The band gap, maximum zone-centre phonon frequency without LO shift, lattice parameter a and density of crystals with the zinc-blende structure, calculated

Calculated values of band gap, maximum zone-centre phonon frequency without LO shift, lattice parameter a and density follow for 9 crystals with the zinc-blende structure. Method: optB86b-vdW. Program: VASP.

\begin{tabular}{lrrrr}
\hline
crystal & band gap (eV) & max. phonon at Γ, no LO shift (cm⁻¹) & a (Å) & density (g/cm³) \\
\hline
GePb & 0.00 & 175.61 & 6.41 & 7.0 \\
InAs & 0.00 & 203.98 & 6.14 & 5.4 \\
AlAs & 1.48 & 350.57 & 5.71 & 3.6 \\
GaAs & 0.23 & 258.09 & 5.71 & 5.2 \\
CuBr & 0.46 & 132.08 & 5.66 & 5.2 \\
GaGe & 0.00 & 194.43 & 5.74 & 5.0 \\
GeSn & 0.00 & 222.61 & 6.16 & 5.4 \\
BAs & 1.20 & 680.69 & 4.81 & 5.1 \\
AlSb & 1.24 & 309.27 & 6.20 & 4.1 \\
\hline
\end{tabular}

BAs 1.20 eV, AlAs 1.48 eV, GaAs 0.23 eV, InAs 0.00 eV: one element goes down the group, and the band gap goes up and down. On the whole, the density is lower where the band gap is larger.

GaAs and GaGe are an exception. The band gap of GaAs, 0.23 eV, exceeds that of GaGe, 0.00 eV, yet the density of GaAs is higher: 5.2 g/cm³ against 5.0 g/cm³. The 3 crystals that contain germanium have a mean band gap of 0.00 eV. The others average 0.77 eV.